Calculated values of the work function and surface energy for 13 films with (111) faces are collected in the table. The calculations used PBEsol in VASP.

| crystal | crystal structure | film | work function (eV) | surface energy (J/m²) |
|---|---|---|---|---|
| VZn3(111) | Cu3Au type | 4.3 Å | 4.389 | 1.66 |
| Ni(111) | fcc | 12.0 Å | 5.209 | 2.31 |
| Mg3Bi(111) | Cu3Au type | 10.5 Å | 3.695 | 0.54 |
| NiAs2(111) | fluorite | 10.0 Å | 4.808 | 0.73 |
| Al2Au(111) | antifluorite | 6.9 Å | 4.460 | 1.19 |
| TiH2(111) | fluorite | 10.1 Å | 4.276 | 1.54 |
| LaSn3(111) | Cu3Au type | 10.9 Å | 3.661 | 0.65 |
| TiPt3(111) | Cu3Au type | 6.8 Å | 5.276 | 2.11 |
| Cd3Pd(111) | Cu3Au type | 4.8 Å | 4.307 | 0.74 |
| Co3Au(111) | Cu3Au type | 4.2 Å | 5.218 | 1.77 |
| ScIn3(111) | Cu3Au type | 12.9 Å | 4.121 | 0.71 |
| Cu3Au(111) | Cu3Au type | 10.7 Å | 5.001 | 1.40 |
| Ni2Si(111) | antifluorite | 12.1 Å | 4.614 | 1.59 |

At the top of the range of work function is TiPt3(111) with 5.276 eV. At the bottom is LaSn3(111) with 3.661 eV. In most cases, a crystal with a higher surface energy also has a larger work function. TiH2(111) goes against this tendency. Its surface energy is higher than that of NiAs2(111) (1.54 J/m² against 0.73 J/m²), yet its work function, 4.276 eV, is smaller than the 4.808 eV of NiAs2(111).